**Mean nearest-neighbour distance, bulk modulus, minimum optical phonon frequency and elastic constant C33 across a set of crystals that contain arsenic**

Using SevenNet at the SevenNet-l3i5 level, we computed the mean nearest-neighbour distance, bulk modulus, minimum optical phonon frequency and elastic constant C33 of 13 crystals that contain arsenic. The table collects these results.

```
crystal       structure  mean nearest-neighbour distance (Å)  bulk modulus (GPa)  min. optical phonon at Γ (cm⁻¹)  C33 (GPa)
AlGa6As4P3          R3m                                 2.42                  65                             34.0        127
LiAg2AsO4         I-42m                                 1.96                  64                             56.5        110
GaIn3As2N2          R3m                                 2.28                  74                             20.3        143
Al5GaAs5P          P3m1                                 2.62                  80                             39.7        149
Cr3NiAs4          P-3m1                                 2.49                 108                             82.9        141
Mn2Cu2BiAs         P4mm                                 2.68                  53                             56.2        100
Na3AsSe3            R3c                                 2.66                  16                             42.1         16
B5As4P              R3m                                 2.05                 130                             75.0        233
Ga2In3Sb3As2        R3m                                 2.70                  40                             24.4         68
NbAs             I4_1md                                 2.64                 178                            129.0        203
Mn2AgPdAs2        P-4m2                                 2.61                  89                             34.5        113
Ga2In2SbAs3         R3m                                 2.58                  47                             29.9         87
BaSrAs           I4/mmm                                 3.24                  23                             15.2         72
```

- The elastic constant C33 is highest for B5As4P, at 233 GPa, and lowest for Na3AsSe3, at 16 GPa.
- Compare the elastic constant C33 with the bulk modulus: where one is higher, the other is usually higher too.
- A counterexample is found in GaIn3As2N2 and Mn2AgPdAs2: 143 GPa against 113 GPa in elastic constant C33, so GaIn3As2N2 has the higher elastic constant C33, but 74 GPa against 89 GPa in bulk modulus, so its bulk modulus is lower.
- Split the table into the 3 crystals that contain phosphorus and the rest. The mean elastic constant C33 is 170 GPa in the first group and 105 GPa in the second.